# Mean nearest-neighbour distance and minimum optical phonon frequency of crystals of space group P-3m1

The 7 crystals of space group P-3m1 in this table are compared by mean nearest-neighbour distance and minimum optical phonon frequency. The calculations used rev-vdW-DF2 and were run in VASP.

\begin{tabular}{lrr}
\hline
crystal & mean nearest-neighbour distance (Å) & min. optical phonon at Γ (cm⁻¹) \\
\hline
CdZnS2 & 2.44 & -54.13 \\
Zr2HfS6 & 2.54 & 23.00 \\
TiTaS4 & 2.45 & 36.19 \\
BeTe & 2.46 & 37.76 \\
BeSe & 2.23 & 88.49 \\
BeS & 2.09 & 161.63 \\
CoH2O2 & 1.20 & 305.22 \\
\hline
\end{tabular}

CoH2O2 has the highest minimum optical phonon frequency in the table (305.22 cm⁻¹). The lowest minimum optical phonon frequency is found for CdZnS2 (-54.13 cm⁻¹). Sorted by mean nearest-neighbour distance, the crystals fall roughly into the reverse order by minimum optical phonon frequency. A larger mean nearest-neighbour distance usually comes with a lower minimum optical phonon frequency.

The tendency does not hold for BeTe and CdZnS2. The mean nearest-neighbour distance of BeTe, 2.46 Å, is larger than that of CdZnS2, 2.44 Å, but its minimum optical phonon frequency, 37.76 cm⁻¹, is higher than the -54.13 cm⁻¹ of CdZnS2. Of the crystals in the table, 4 contain sulfur. Their mean minimum optical phonon frequency is 41.67 cm⁻¹, against 143.82 cm⁻¹ for the remaining crystals. In the series BeS 161.63 cm⁻¹, BeSe 88.49 cm⁻¹, BeTe 37.76 cm⁻¹, one element is replaced at each step by the next element down its group, and the minimum optical phonon frequency decreases every time.

A negative value in the phonon table is an imaginary frequency. It follows that the structure is not stable in the form considered.